### Crystals that contain nitrogen and their volume per atom, formation energy and density of states near the Fermi level

This section reports the volume per atom, formation energy and density of states near the Fermi level of 12 crystals that contain nitrogen. The values were computed at the r2SCAN level using VASP.

```json
[
  {"crystal": "AlIn2Sb2N", "structure": "I-4m2", "volume per atom (Å³)": 25.695, "formation energy (eV/atom)": 0.05, "DOS within 0.2 eV of the Fermi level (states/eV per atom)": 0.18},
  {"crystal": "Pb2NCl", "structure": "R-3m", "volume per atom (Å³)": 22.605, "formation energy (eV/atom)": -0.19, "DOS within 0.2 eV of the Fermi level (states/eV per atom)": 0.09},
  {"crystal": "Al2Ga2SbN3", "structure": "Pm", "volume per atom (Å³)": 14.858, "formation energy (eV/atom)": -0.68, "DOS within 0.2 eV of the Fermi level (states/eV per atom)": 0.09},
  {"crystal": "Zr2MoN", "structure": "P6_3/mmc", "volume per atom (Å³)": 15.984, "formation energy (eV/atom)": -0.76, "DOS within 0.2 eV of the Fermi level (states/eV per atom)": 0.96},
  {"crystal": "TaVCN", "structure": "P4/mmm", "volume per atom (Å³)": 9.972, "formation energy (eV/atom)": -0.86, "DOS within 0.2 eV of the Fermi level (states/eV per atom)": 0.53},
  {"crystal": "Hf2WMoN4", "structure": "C2/m", "volume per atom (Å³)": 10.874, "formation energy (eV/atom)": -0.96, "DOS within 0.2 eV of the Fermi level (states/eV per atom)": 0.24},
  {"crystal": "TaNb2CN2", "structure": "I4mm", "volume per atom (Å³)": 10.971, "formation energy (eV/atom)": -1.00, "DOS within 0.2 eV of the Fermi level (states/eV per atom)": 0.40},
  {"crystal": "Ta4Nb2N3", "structure": "Cm", "volume per atom (Å³)": 13.375, "formation energy (eV/atom)": -1.06, "DOS within 0.2 eV of the Fermi level (states/eV per atom)": 0.34},
  {"crystal": "TaNb4N5", "structure": "R-3m", "volume per atom (Å³)": 10.731, "formation energy (eV/atom)": -1.12, "DOS within 0.2 eV of the Fermi level (states/eV per atom)": 0.46},
  {"crystal": "Hf5C4N", "structure": "R-3m", "volume per atom (Å³)": 12.275, "formation energy (eV/atom)": -1.39, "DOS within 0.2 eV of the Fermi level (states/eV per atom)": 0.14},
  {"crystal": "HfTiNb2N4", "structure": "Pmm2", "volume per atom (Å³)": 10.594, "formation energy (eV/atom)": -1.60, "DOS within 0.2 eV of the Fermi level (states/eV per atom)": 0.43},
  {"crystal": "ZrTi2NbN4", "structure": "P4/mmm", "volume per atom (Å³)": 10.579, "formation energy (eV/atom)": -1.73, "DOS within 0.2 eV of the Fermi level (states/eV per atom)": 0.39}
]
```

The table shows a tendency for the volume per atom to grow as the formation energy grows. The tendency does not hold for TaVCN and Hf5C4N. Of the two, TaVCN has the higher formation energy, at −0.86 eV/atom compared with −1.39 eV/atom. Its volume per atom, however, is smaller: 9.972 Å³ compared with 12.275 Å³.

The mean volume per atom is 11.250 Å³ for the 5 crystals that contain niobium. It is 16.038 Å³ for all other crystals in the table. The volume per atom ranges from 9.972 Å³ for TaVCN to 25.695 Å³ for AlIn2Sb2N.